Here I collect 14 crystals that contain selenium together with their effective electron mass, minimum direct gap and effective hole mass. All values come from my own GLLB-SC calculations in GPAW 26.7.0. The geometries used here come from an earlier relaxation with LDA, which is a different method.

```
crystal             electron mass (mₑ)  minimum direct gap (eV)  hole mass (mₑ)
TlBiTeSe (R3m)                     0.1                    0.476           0.117
Be3CdSe3S (R3m)                    0.6                    4.245           0.500
CdPbTeSe (P3m1)                    0.4                    1.747           0.407
Zn5CdSe3S3 (Cm)                    0.2                    2.320           0.437
MgPbSe2 (P3m1)                     0.5                    2.502           0.568
Zn6TeSe5 (R3)                      0.1                    2.315           0.325
ZnPbTeSe (P3m1)                    0.4                    1.647           0.384
ZnCd3Te2Se2 (Cmm2)                 0.1                    1.377           0.228
HgPbTeSe (P3m1)                    0.2                    0.707           0.360
Zn4SeS3 (P3m1)                     0.2                    3.106           0.426
Zn2TeSe (P3m1)                     0.1                    1.215           0.269
MgZnSe2 (P3m1)                     0.2                    3.078           0.425
Ge3TeSeS (P3m1)                    0.2                    0.508           0.083
MgPbTeSe (P3m1)                    0.5                    2.214           0.497
```

I find the largest effective hole mass for MgPbSe2, at 0.568 mₑ, and the smallest for Ge3TeSeS, at 0.083 mₑ. If I compare two crystals from the table, the one with the larger minimum direct gap more often than not has the larger effective hole mass.

Not every pair fits. For MgZnSe2 and MgPbTeSe the minimum direct gap is 3.078 eV and 2.214 eV, the effective hole mass 0.425 mₑ and 0.497 mₑ, so MgZnSe2 has the smaller effective hole mass in spite of its larger minimum direct gap. Another exception I want to point out is Zn6TeSe5 against CdPbTeSe: Zn6TeSe5 has the larger minimum direct gap (2.315 eV versus 1.747 eV), but its effective hole mass of 0.325 mₑ is smaller than the 0.407 mₑ of CdPbTeSe.